## Table of density, Poisson's ratio and elastic constant C11 for crystals of space group P4/mmm

This entry collects 15 crystals of space group P4/mmm. For each one I list the density, Poisson's ratio and elastic constant C11, calculated in UPET at the PET-OMAD-S level.

\begin{tabular}{lrrr}
\hline
crystal & density (g/cm³) & Poisson's ratio & C11 (GPa) \\
\hline
Na2Mg3P2S & 2.35 & 0.26 & 93 \\
MgZnSe2 & 5.33 & 0.26 & 122 \\
Ta2Al5Ag & 7.82 & 0.27 & 209 \\
Re3MoO12 & 6.62 & 0.27 & 621 \\
Ge2Sn2TeSe3 & 6.16 & 0.29 & 133 \\
TaNbN2 & 11.96 & 0.31 & 533 \\
LuYMg6 & 3.50 & 0.32 & 57 \\
ZnHgS2 & 7.54 & 0.33 & 128 \\
NbCu & 8.95 & 0.35 & 215 \\
PtPbTeSe & 10.59 & 0.36 & 136 \\
AlCuAg2 & 8.57 & 0.36 & 145 \\
In2Pt8Bi & 17.58 & 0.37 & 228 \\
BiSe3 & 7.43 & 0.38 & 128 \\
TaNb2Ru3 & 11.97 & 0.38 & 346 \\
TiTa4Mo5 & 12.89 & 0.40 & 292 \\
\hline
\end{tabular}

I get the lowest elastic constant C11 for LuYMg6 (57 GPa) and the highest elastic constant C11 for Re3MoO12 (621 GPa). On the whole the density goes up with the elastic constant C11, with some exceptions. Compare Re3MoO12 and PtPbTeSe. The elastic constant C11 of Re3MoO12 is higher (621 GPa against 136 GPa), and still its density is lower (6.62 g/cm³ against 10.59 g/cm³). The same kind of break shows up for TaNbN2 and In2Pt8Bi. With 533 GPa, TaNbN2 has a higher elastic constant C11 than In2Pt8Bi with 228 GPa, but TaNbN2 ends up with the lower density, 11.96 g/cm³ versus 17.58 g/cm³. Taking only the 3 crystals that contain niobium, I get a mean elastic constant C11 of 365 GPa. The others give 191 GPa.